Listed below are the density of states near the Fermi level and formation energy of 14 crystals of space group P4/mmm, as obtained from calculations at the LDA level with VASP 6.6.1. The mean atomic mass given in the table is not a calculated quantity. It follows directly from the chemical formula.

```
crystal     DOS within 0.2 eV of the Fermi level (states/eV per atom)  mean atomic mass (u)  formation energy (eV/atom)
Co2AgMo                                                           1.3                 80.42                      0.3641
NiCu3                                                             0.5                 62.33                      0.0052
Cr5Mo3                                                            0.7                 68.48                      0.0869
TiTaRu2                                                           0.8                107.74                     -0.5166
In2AgAuPt4                                                        0.2                164.35                     -0.3350
Al3RhRu2                                                          0.6                 64.33                     -0.8104
Ba2HfNbO6                                                         0.2                 64.21                     -3.5152
NiAuSn4                                                           0.4                121.75                     -0.1704
TiCo2Ir                                                           1.1                 89.49                     -0.5114
Al3RhIr2                                                          0.2                 94.72                     -1.0155
ReMoO6                                                            0.2                 47.27                     -2.1192
Mn6ZnGeC2                                                         0.9                 49.17                     -0.0715
Sr2VMoO6                                                          0.3                 41.81                     -3.0462
CuRu7                                                             1.7                 96.38                      0.5407
```

- For most pairs of crystals in the table, the one with the higher density of states near the Fermi level also has the higher formation energy.
- TiCo2Ir and NiCu3 go against this tendency. TiCo2Ir has the higher density of states near the Fermi level of the two (1.1 states/eV per atom against 0.5 states/eV per atom). Yet its formation energy is lower: -0.5114 eV/atom against 0.0052 eV/atom.
- TiTaRu2 and NiAuSn4 likewise do not follow the tendency. TiTaRu2 shows the higher density of states near the Fermi level, 0.8 states/eV per atom compared with 0.4 states/eV per atom for NiAuSn4, but its formation energy, -0.5166 eV/atom, is lower than the -0.1704 eV/atom of NiAuSn4.
- CuRu7 shows the highest formation energy in the set, 0.5407 eV/atom, while the lowest formation energy, -3.5152 eV/atom, is found for Ba2HfNbO6.